Calculations with MS2 in GPAW give the band gaps of 8 crystals of space group C2/m that contain oxygen. The table collects the results. The geometries were not relaxed with the same method. They had been relaxed with r2SCAN in advance. One column differs in kind. The mean atomic mass follows from the formula and is not a calculated result.

| crystal | mean atomic mass (u) | band gap (eV) |
|---|---|---|
| SiO2 | 20.03 | 6.59 |
| Zr2Al2O7 | 31.67 | 3.94 |
| Nb2O5 | 37.97 | 2.88 |
| GeO2 | 34.88 | 2.61 |
| Ca2TaBiO6 | 56.61 | 2.33 |
| SiGe2SnO8 | 35.00 | 2.08 |
| AlGaCu2O4 | 35.97 | 1.37 |
| AlInCu2O4 | 41.61 | 0.92 |

Crystals with a larger band gap tend to have a lower mean atomic mass. The rule is not strict. Compare Nb2O5 and SiGe2SnO8. The band gap of Nb2O5 is larger, at 2.88 eV against 2.08 eV. Yet its mean atomic mass is higher: 37.97 u against 35.00 u. The band gap reaches its maximum for SiO2 and its minimum for AlInCu2O4. The two values are 6.59 eV and 0.92 eV.